**Crystals of space group Pm-3m: linear thermal expansion coefficient at 300 K and shear modulus**

Below are 14 crystals of space group Pm-3m with their linear thermal expansion coefficient at 300 K and shear modulus. Each value was computed in UPET at the PET-OMAD-S level.

```
crystal   linear thermal expansion at 300 K (×10⁻⁶/K)  shear modulus (GPa)
Ta3NbC4                                           6.4                  149
CdNi3C                                           10.4                   75
Sc3SnB                                            8.4                   68
Sc4Bi3Sb                                         14.5                   36
Ca3PbS4                                          13.8                   35
SrCa3Se4                                         16.1                   31
BaSr3F8                                          19.4                   31
Ca3PbSe4                                         15.6                   29
KNa3F4                                           39.1                   25
CaPb3Se4                                         18.6                   24
Ca3PbTe4                                         18.5                   23
BaSr3Te4                                         19.0                   19
K4BrCl3                                          41.2                    9
K4Br3Cl                                          42.4                    8
```

A higher shear modulus usually goes with a smaller linear thermal expansion coefficient at 300 K in this table. BaSr3F8 goes against this. Its shear modulus is higher than that of Ca3PbTe4 (31 GPa against 23 GPa). Yet its linear thermal expansion coefficient at 300 K is larger (19.4 ×10⁻⁶/K against 18.5 ×10⁻⁶/K). Likewise, KNa3F4 does not follow the tendency when set against BaSr3Te4. Its shear modulus is 25 GPa, while BaSr3Te4 has 19 GPa. So KNa3F4 has the higher shear modulus. Its linear thermal expansion coefficient at 300 K of 39.1 ×10⁻⁶/K is still larger than the 19.0 ×10⁻⁶/K of BaSr3Te4. Only one element is swapped, moving down its group. The linear thermal expansion coefficient at 300 K goes up step by step: Ca3PbS4 13.8 ×10⁻⁶/K, Ca3PbSe4 15.6 ×10⁻⁶/K, Ca3PbTe4 18.5 ×10⁻⁶/K.